Density of states near the Fermi level and Fermi velocity across crystals that contain sulfur

This brief covers 9 crystals that contain sulfur. The density of states near the Fermi level and Fermi velocity in the table come from my PW91 calculations in GPAW. Before these calculations, all structures were relaxed with PBEsol. The mean atomic mass needs no calculation. It is fixed by the formula.

```
crystal          mean atomic mass (u)  DOS within 0.2 eV of the Fermi level (states/eV per atom)  mean Fermi velocity (×10⁵ m/s)
Ga2TeS (P4/mmm)                    75                                                       0.32                             9.3
In2TeS (P4/mmm)                    97                                                       0.36                             9.0
Ga2TeS (R-3m)                      75                                                       0.42                             8.5
In2TeS (R-3m)                      97                                                       0.48                             7.3
Hg2TeS (R-3m)                     140                                                       0.51                             5.8
AgSbS2 (Pmmm)                      73                                                       0.52                             5.4
ZrS (P4/nmm)                       62                                                       0.63                             5.3
NiS (NiAs type)                    45                                                       0.62                             3.6
GaAuSO (P3m1)                      79                                                       0.48                             2.4
```

- I find the highest Fermi velocity for Ga2TeS (P4/mmm) (9.3 ×10⁵ m/s) and the lowest for GaAuSO (2.4 ×10⁵ m/s).
- As a rule, the Fermi velocity is lower where the density of states near the Fermi level is higher, with some exceptions.
- Compare AgSbS2 with GaAuSO: AgSbS2 has the higher density of states near the Fermi level (0.52 states/eV per atom versus 0.48 states/eV per atom), but a Fermi velocity (5.4 ×10⁵ m/s) that is higher than that of GaAuSO (2.4 ×10⁵ m/s).
- The 5 crystals that contain tellurium have a mean Fermi velocity of 8.0 ×10⁵ m/s. The others average 4.2 ×10⁵ m/s.